# A table of band gaps for crystals that contain antimony

We calculated the band gaps of 10 crystals that contain antimony with PBE+D3, using PySCF, and collected the results in the table below. The crystal structures were relaxed beforehand with PBE+D3(BJ). No calculation was needed for the mean atomic mass. It is fixed by each formula.

| crystal | structure | mean atomic mass (u) | band gap (eV) |
|---|---|---|---|
| AuSbAsBr | R3m | 118 | 0.5 |
| Sb2Te3 | R-3m | 125 | 0.0 |
| Bi3SbTe5Se | Pm | 147 | 0.2 |
| Sb4Se3S3 | Pmn2_1 | 82 | 0.9 |
| Sb3AsSe3 | R3m | 97 | 0.7 |
| Sb2Se3 | Pnma | 96 | 0.7 |
| LiSbO2 | P4mm | 40 | 1.2 |
| Bi2SbAsS4I4 | Pm | 104 | 1.3 |
| BiSb3Te4Se2 | Pm | 124 | 0.2 |
| Sb2Te2Se | R-3m | 116 | 0.0 |

Ordering the crystals by rising band gap puts them roughly in order of falling mean atomic mass. Bi3SbTe5Se and Sb2Te2Se are an exception. Bi3SbTe5Se has a larger band gap than Sb2Te2Se (0.2 eV and 0.0 eV), but a higher mean atomic mass (147 u and 116 u). The 4 crystals that contain tellurium have a mean band gap of 0.1 eV, the rest one of 0.9 eV.